**The density and mean nearest-neighbour distance of crystals that contain tungsten**

This table covers 12 crystals that contain tungsten. Its columns show the density and mean nearest-neighbour distance. Each value is the result of a calculation with RPBE, done in VASP 6.6.1.

```
crystal       structure  density (g/cm³)  mean nearest-neighbour distance (Å)
WPN                P3m1            10.03                                1.855
WMo2TeO12            P4             5.15                                1.867
TiWO4              Cmmm             7.24                                2.006
HfWO4              Cmmm             9.52                                2.057
Sr2CuWO6          Fm-3m             6.50                                2.142
WC            rock salt            15.34                                2.197
Nb5W3C8          I4/mmm            10.33                                2.225
RuWSi      half-Heusler            10.39                                2.532
PdWSi      half-Heusler            10.15                                2.567
VW2                Fmmm            14.94                                2.672
CuW3              Fm-3m            16.61                                2.713
AlW3              Fm-3m            15.17                                2.740
```

At the top for mean nearest-neighbour distance stands AlW3, with 2.740 Å. At the bottom stands WPN, with 1.855 Å. The mean nearest-neighbour distance and the density tend to rise together. Where the mean nearest-neighbour distance is larger, the density is usually higher too.

Not every crystal fits. Sr2CuWO6 has a larger mean nearest-neighbour distance than WPN, 2.142 Å against 1.855 Å. Yet its density is lower, 6.50 g/cm³ against 10.03 g/cm³. By mean nearest-neighbour distance, WPN and WMo2TeO12 are almost twins, at 1.855 Å and 1.867 Å. By density they are not. It is 10.03 g/cm³ for WPN and 5.15 g/cm³ for WMo2TeO12.